## Calculated bulk modulus, longitudinal speed of sound, shear modulus and minimum optical phonon frequency of crystals of space group C2/m

Listed below are 13 crystals of space group C2/m together with their bulk modulus, longitudinal speed of sound, shear modulus and minimum optical phonon frequency. Each value comes from a calculation with MACE-MPA-0 in MACE 0.3.16.

```
crystal    bulk modulus (GPa)  longitudinal speed of sound (km/s)  shear modulus (GPa)  min. optical phonon at Γ (cm⁻¹)
Nb2Mo3                    269                                 6.3                   84                            151.1
Nb2W5                     323                                 5.5                  120                            136.6
TaAl6W                    162                                 6.4                  106                            123.2
Zr4Nb2N3                  202                                 6.6                   86                            121.0
Co5Pd2                    184                                 5.5                   79                             93.2
ZrHfN2                    263                                 6.5                  130                             91.8
NaLiY2Se4                  38                                 3.9                   23                             75.4
Mg2Ag5                     70                                 3.7                   25                             66.9
Mg3ZnSe4                   64                                 5.0                   38                             59.6
CaHfPd4P4                 106                                 4.2                   22                             32.1
TaNbP2                    147                                 5.2                   64                            -86.1
Mg2TiGeO6                 163                                 7.2                   54                           -104.6
Hf4TiO10                  247                                 6.3                  106                           -145.7
```

In most cases, a higher bulk modulus goes together with a higher shear modulus. Comparing Nb2Mo3 with TaAl6W shows an exception. The bulk modulus of Nb2Mo3 is higher (269 GPa against 162 GPa), while its shear modulus is lower (84 GPa against 106 GPa). For reading the phonon table: a negative frequency is an imaginary one, and its presence means that this form of the structure is not stable. Calculations of this kind do not show whether all of these crystals can be made, and some of them exist only on paper.